We consider 18 antimony-doped crystals. For each of them, change in volume per atom, distance to the site's neighbours and substitution energy were calculated with SevenNet-l3i5+D3(BJ), using SevenNet.

```
crystal     crystal structure                      defect  change in volume (%)  mean distance to neighbours (Å)  substitution energy (eV)
W2Mo2Te3S5               P3m1  Sb-doped, cell of 36 atoms                −0.220                           2.7877                     0.195
TaBiO4                    P-1  Sb-doped, cell of 24 atoms                −0.019                           2.4368                     0.408
Sn2Se3S                  P3m1  Sb-doped, cell of 24 atoms                −0.418                           2.7333                     0.606
W3MoTe2Se6               Pmm2  Sb-doped, cell of 24 atoms                 0.076                           2.7118                     0.606
SnSe2               CdI2 type  Sb-doped, cell of 27 atoms                −0.417                           2.7536                     0.618
HfSnSe4                 P-3m1  Sb-doped, cell of 24 atoms                −0.098                           2.7362                     0.648
Ba2ZrSnO6              P4/mmm  Sb-doped, cell of 40 atoms                 0.152                           2.0349                     0.809
ZrHfSnSe6                P3m1  Sb-doped, cell of 36 atoms                −0.287                           2.8994                     1.077
MgCdSn2O6                  R3  Sb-doped, cell of 40 atoms                 0.318                           2.0360                     1.165
Cd2TeSe                  P3m1  Sb-doped, cell of 36 atoms                 0.306                           2.7739                     1.174
GeSn3O8                  Immm  Sb-doped, cell of 24 atoms                 1.509                           2.0662                     1.298
WMoSe2S2                P-6m2  Sb-doped, cell of 24 atoms                 1.448                           2.7354                     1.457
BaGa4Se7                   Pc  Sb-doped, cell of 24 atoms                 1.873                           2.6007                     1.522
Zn4GeSnO8               F-43m  Sb-doped, cell of 28 atoms                 5.529                           2.2615                     1.936
ZnCl2                P4_2/nmc  Sb-doped, cell of 24 atoms                 4.355                           2.6633                     1.989
ZrHfGe2O8               I-4m2  Sb-doped, cell of 36 atoms                 2.156                           1.9103                     2.585
Mo2Se3S                  P3m1  Sb-doped, cell of 24 atoms                 4.099                           2.6987                     3.444
Si3N4                  P6_3/m  Sb-doped, cell of 28 atoms                 4.167                           1.9779                     5.717
```

Next we compare the change in volume per atom with the substitution energy. Crystals with a larger change in volume per atom mostly have a higher substitution energy as well. Sb-doped W3MoTe2Se6 and Sb-doped ZrHfSnSe6 run against this tendency. Although Sb-doped W3MoTe2Se6 has the larger change in volume per atom (0.076 %, compared with −0.287 % for Sb-doped ZrHfSnSe6), its substitution energy of 0.606 eV is lower than the 1.077 eV of Sb-doped ZrHfSnSe6. The largest change in volume per atom in the table belongs to Sb-doped Zn4GeSnO8, at 5.529 %. The smallest belongs to Sb-doped Sn2Se3S, at −0.418 %. Take Sb-doped Mo2Se3S (change in volume per atom 4.099 %) and Sb-doped Si3N4 (change in volume per atom 4.167 %). These values are close. The substitution energies, 3.444 eV and 5.717 eV, are not. The mean change in volume per atom depends on the group. It is 3.065 % for the 3 crystals that contain germanium. It is 1.022 % for those that do not. The defects have no net charge. Atoms removed or added are exchanged with the pure elements.